We worked through 6 crystals that contain strontium in Quantum ESPRESSO 7.5, computing the density, formation energy and volume per atom of each with PBE, and the results went into the table below.

| crystal | density (g/cm³) | formation energy (eV/atom) | volume per atom (Å³) |
|---|---|---|---|
| SrLa2In (Heusler) | 5.693 | −0.1219 | 35.018 |
| SrAgN (P4_2/mmc) | 5.740 | −0.2258 | 20.200 |
| SrMgO4 (I422) | 4.097 | −1.4186 | 11.885 |
| Sr2SbPO6 (Fm-3m) | 5.546 | −2.0614 | 12.695 |
| Sr4ZrHfTi2O12 (I4/mmm) | 5.666 | −3.2096 | 13.305 |
| Sr2HfTiO6 (Amm2) | 6.169 | −3.2129 | 13.394 |

SrLa2In stood out with the largest volume per atom of the set, 35.018 Å³, and SrMgO4 with the smallest volume per atom, 11.885 Å³. When we lined up density against volume per atom, the crystals with a higher density mostly had a larger volume per atom too, though not in every case.

One exception was Sr2HfTiO6 against SrLa2In. Sr2HfTiO6 had the higher density (6.169 g/cm³ against 5.693 g/cm³), yet its volume per atom was smaller, 13.394 Å³ against 35.018 Å³. The density follows from dividing the mean atomic mass by the volume per atom. In units of u and Å³, the quotient times 1.6605 is the density in g/cm³.